The table below lists effective electron masses for 13 crystals of three elements, calculated with GLLB-SC in GPAW 26.7.0. All structures had first been relaxed using PBEsol. Unlike the other columns, the mean atomic mass is taken from the formula rather than calculated.

```
crystal,structure,mean atomic mass (u),electron mass (mₑ)
Si2Ge3Sn,Imm2,65.46,0.27
MgZnSe2,P6_3mc,61.91,0.16
ZnSiAs2,I-42d,60.83,0.37
Ga2InP3,P3m1,57.86,0.12
Si4GeSn,C222_1,50.61,0.28
SrSb2O6,P-31m,47.46,0.50
Cs2SiF6,Fm-3m,45.32,0.54
Si2SnO6,C2,30.10,0.65
GaPO4,I-4,27.45,0.61
Si2GeO6,C2,24.98,0.58
ZrSi5N8,F-43m,24.55,0.55
Si3GeO8,P2/m,23.74,0.52
Si5GeN8,Pm,23.22,0.43
```

There is a tendency for the effective electron mass to go down as the mean atomic mass goes up, with some exceptions. Si2SnO6 and Si5GeN8 go against this tendency. Si2SnO6 has the higher mean atomic mass (30.10 u against 23.22 u), yet its effective electron mass is larger (0.65 mₑ against 0.43 mₑ).